**Crystals of space group Cmmm that contain boron, density and volume per atom**

For 7 crystals of space group Cmmm that contain boron I ran SevenNet-0 calculations in SevenNet to get the density and volume per atom. The values are in the table. The mean atomic mass is fixed by the formula, so it is not part of the calculated results.

| crystal | mean atomic mass (u) | density (g/cm³) | volume per atom (Å³) |
|---|---|---|---|
| Ta5B6 | 88.15 | 13.54 | 10.8 |
| Mo5B6 | 49.51 | 8.15 | 10.1 |
| Mn2InB2 | 49.26 | 7.78 | 10.5 |
| Nb5B6 | 48.13 | 7.30 | 10.9 |
| Mn2AlB2 | 31.70 | 5.78 | 9.1 |
| Sc2InBN4 | 33.95 | 5.27 | 10.7 |
| VBO4 | 20.96 | 4.12 | 8.5 |

As a rough rule, a higher mean atomic mass comes with a higher density in these crystals. I note Sc2InBN4 as an exception. Against Mn2AlB2, it has the higher mean atomic mass (33.95 u against 31.70 u), while its density is lower (5.27 g/cm³ against 5.78 g/cm³).

Although the atoms of Sc2InBN4 are heavier than those of Mn2AlB2, it comes out less dense, because each atom occupies 10.7 Å³ while in Mn2AlB2 it is 9.1 Å³. The density runs from 4.12 g/cm³ for VBO4 up to 13.54 g/cm³ for Ta5B6.